Data on band gap and density for crystals of space group R-3

The table lists band gap and density for 6 crystals of space group R-3, calculated with r2SCAN in the unnamed code.

<table>
<tr><th>crystal</th><th>band gap (eV)</th><th>density (g/cm³)</th></tr>
<tr><td>AgReF6</td><td>0.00</td><td>6.5</td></tr>
<tr><td>Se</td><td>1.73</td><td>4.4</td></tr>
<tr><td>OsBF6</td><td>0.00</td><td>6.8</td></tr>
<tr><td>CrSiTe3</td><td>0.68</td><td>5.2</td></tr>
<tr><td>CrF6</td><td>2.15</td><td>3.0</td></tr>
<tr><td>RbBiF6</td><td>3.87</td><td>5.1</td></tr>
</table>

Of all entries, OsBF6 has the highest density, 6.8 g/cm³, and CrF6 the lowest density, 3.0 g/cm³. Where the density is higher, the band gap is mostly smaller. The tendency does not hold in every case. Compare RbBiF6 and Se: the former has the higher density (5.1 g/cm³ against 4.4 g/cm³), but its band gap is larger (3.87 eV against 1.73 eV).